The values below are Poisson's ratio and Young's modulus of 9 crystals that contain boron, computed with MACE-MPA-0 as implemented in MACE.

| crystal | structure | Poisson's ratio | Young's modulus (GPa) |
|---|---|---|---|
| BaScAlB2O7 | R3 | 0.3962 | 48.62 |
| ScBO3 | Pmmn | 0.3878 | 87.01 |
| Fe2BSb | P2_1 | 0.3590 | 91.24 |
| BaGaBO4 | Pnma | 0.3169 | 107.50 |
| VBO3 | R-3c | 0.3308 | 196.89 |
| BAs | rock salt | 0.2652 | 206.56 |
| Co21Pt2B6 | Fm-3m | 0.3318 | 246.43 |
| Ta8BC3 | P422 | 0.3229 | 283.44 |
| TaW2B6 | R-3m | 0.2151 | 377.25 |

The highest Poisson's ratio in the table belongs to BaScAlB2O7 (0.3962), the lowest to TaW2B6 (0.2151). Crystals with a higher Poisson's ratio mostly have a lower Young's modulus, though not without exception. Compare Co21Pt2B6 and BaGaBO4: the Poisson's ratio is 0.3318 for Co21Pt2B6 and 0.3169 for BaGaBO4, yet the Young's modulus of Co21Pt2B6, 246.43 GPa, is higher than that of BaGaBO4, 107.50 GPa. BaGaBO4 and Ta8BC3 have nearly the same Poisson's ratio, 0.3169 and 0.3229, but clearly different Young's modulus: 107.50 GPa against 283.44 GPa. For the 4 crystals that contain oxygen, the mean Poisson's ratio comes to 0.3579. The remaining crystals average 0.2988.